For 18 crystals that contain antimony, the Fermi velocity and density of states near the Fermi level were calculated at the PBEsol level in Elk. The results are tabulated below. Unlike the other columns, the mean atomic mass came directly from the composition.

```
crystal	structure	mean Fermi velocity (×10⁵ m/s)	DOS within 0.2 eV of the Fermi level (states/eV per atom)	mean atomic mass (u)
LaSb	rock salt	5.059	0.2	130
MgAgSb	half-Heusler	7.200	0.2	85
ScSb	rock salt	6.847	0.2	83
LuPd2Sb	Heusler	5.583	0.3	127
BSbP2	P-4m2	7.826	0.3	49
NiCu2Sb	Heusler	6.629	0.4	77
AlSb	NiAs type	8.177	0.4	74
Ga2SbN	P3m1	5.706	0.4	69
HgSiSb2	P4/mmm	9.443	0.4	118
MgNi2Sb	Heusler	6.281	0.4	66
InBSbP	Pmm2	6.935	0.4	70
InAuSb2	P-4m2	6.909	0.5	139
GaSbP2	P-4m2	5.472	0.5	63
GaSb	CsCl type	12.642	0.5	96
PbSb	WC type	11.320	0.5	164
InSb	CsCl type	11.245	0.6	118
TiNiSb	half-Heusler	2.418	1.2	76
TmNiSb	half-Heusler	0.620	3.2	116
```

The Fermi velocity ranged from 0.620 ×10⁵ m/s for TmNiSb to 12.642 ×10⁵ m/s for GaSb. The Fermi velocity did not follow the mean atomic mass in any evident way. The mean atomic mass of InSb (118 u) was close to that of TmNiSb (116 u), while the Fermi velocity differed markedly, at 11.245 ×10⁵ m/s and 0.620 ×10⁵ m/s. The mean Fermi velocity was 3.987 ×10⁵ m/s among the 4 crystals that contain nickel and 7.883 ×10⁵ m/s among the rest.